### Calculated shear modulus, longitudinal speed of sound, Poisson's ratio and mean nearest-neighbour distance for crystals of space group Pmm2 that contain selenium

Here 7 crystals of space group Pmm2 that contain selenium appear with their shear modulus, longitudinal speed of sound, Poisson's ratio and mean nearest-neighbour distance, each computed with Stillinger-Weber using LAMMPS.

```
crystal,shear modulus (GPa),longitudinal speed of sound (km/s),Poisson's ratio,mean nearest-neighbour distance (Å)
Cd4Te2SeS,25.3,3.8,0.28,2.637
Cd2Hg2SeS3,29.9,4.0,0.29,2.545
Cd2Hg2Te2SeS,20.4,3.3,0.32,2.634
Zn3HgSe2S2,30.0,4.5,0.32,2.412
Zn6Te2SeS3,31.1,5.2,0.34,2.439
Hg4Te3Se,15.1,2.8,0.35,2.719
Hg8Te6SeS,14.9,2.8,0.35,2.687
```

The shear modulus ranges from 14.9 GPa for Hg8Te6SeS to 31.1 GPa for Zn6Te2SeS3. The table shows a tendency for the shear modulus to increase with the longitudinal speed of sound.